### Table of band gaps for crystals of space group Imma

Here we compare 8 crystals of space group Imma. We calculate their band gaps with LAK, using VASP. The structures come from an earlier relaxation with PBE. Unlike the other columns, the mean atomic mass is not a calculated result but follows from the formula.

```
crystal   band gap (eV)  mean atomic mass (u)
MgZnSiO4           3.96                    26
MgZnGeO4           2.73                    32
Sc3GaN4            0.99                    33
Mg2SnO4            3.35                    33
AlInO3             2.53                    38
HfVMn              0.00                    95
HfFeNi             0.00                    98
Sn                 0.00                   119
```

Where the band gap is larger, the mean atomic mass tends to be lower. The tendency fails for Mg2SnO4 against MgZnGeO4: the band gap of Mg2SnO4 is larger (3.35 eV versus 2.73 eV), and still its mean atomic mass is higher (33 u versus 32 u). On average, the band gap is 3.14 eV for the 4 crystals that contain oxygen and 0.25 eV for the others.